For 9 crystals of space group P2/c, the Young's modulus, lattice parameter c and minimum optical phonon frequency were calculated with PET-OMAD-S using UPET 0.3.1, and the results are collected in the following table.

```json
[
  {"crystal": "NbGaO4", "Young's modulus (GPa)": 196.32, "c (Å)": 4.949, "min. optical phonon at Γ (cm⁻¹)": 134.0},
  {"crystal": "YTaO4", "Young's modulus (GPa)": 183.71, "c (Å)": 5.280, "min. optical phonon at Γ (cm⁻¹)": 119.2},
  {"crystal": "TaInO4", "Young's modulus (GPa)": 181.80, "c (Å)": 5.165, "min. optical phonon at Γ (cm⁻¹)": 104.8},
  {"crystal": "ScNbO4", "Young's modulus (GPa)": 162.38, "c (Å)": 5.074, "min. optical phonon at Γ (cm⁻¹)": 133.4},
  {"crystal": "YTaS4", "Young's modulus (GPa)": 80.07, "c (Å)": 6.426, "min. optical phonon at Γ (cm⁻¹)": 76.3},
  {"crystal": "YTaSe4", "Young's modulus (GPa)": 61.71, "c (Å)": 6.735, "min. optical phonon at Γ (cm⁻¹)": 49.4},
  {"crystal": "Mg2ZnSi2", "Young's modulus (GPa)": 50.88, "c (Å)": 7.192, "min. optical phonon at Γ (cm⁻¹)": 63.2},
  {"crystal": "MgWSe4", "Young's modulus (GPa)": 48.81, "c (Å)": 6.309, "min. optical phonon at Γ (cm⁻¹)": 34.1},
  {"crystal": "ZnWS4", "Young's modulus (GPa)": 31.92, "c (Å)": 5.697, "min. optical phonon at Γ (cm⁻¹)": 30.4}
]
```

In most cases, a crystal with a higher minimum optical phonon frequency also has a higher Young's modulus. Compared with YTaO4, ScNbO4 has the higher minimum optical phonon frequency (133.4 cm⁻¹ against 119.2 cm⁻¹). Even so, its Young's modulus is lower: 162.38 GPa against 183.71 GPa. At one end of the range lies NbGaO4, with a minimum optical phonon frequency of 134.0 cm⁻¹. At the other lies ZnWS4, with 30.4 cm⁻¹. The 4 crystals that contain oxygen have a mean minimum optical phonon frequency of 122.8 cm⁻¹, the others one of 50.7 cm⁻¹. Along the series YTaO4 119.2 cm⁻¹, YTaS4 76.3 cm⁻¹, YTaSe4 49.4 cm⁻¹, in which one element moves down its group, the minimum optical phonon frequency falls at each step.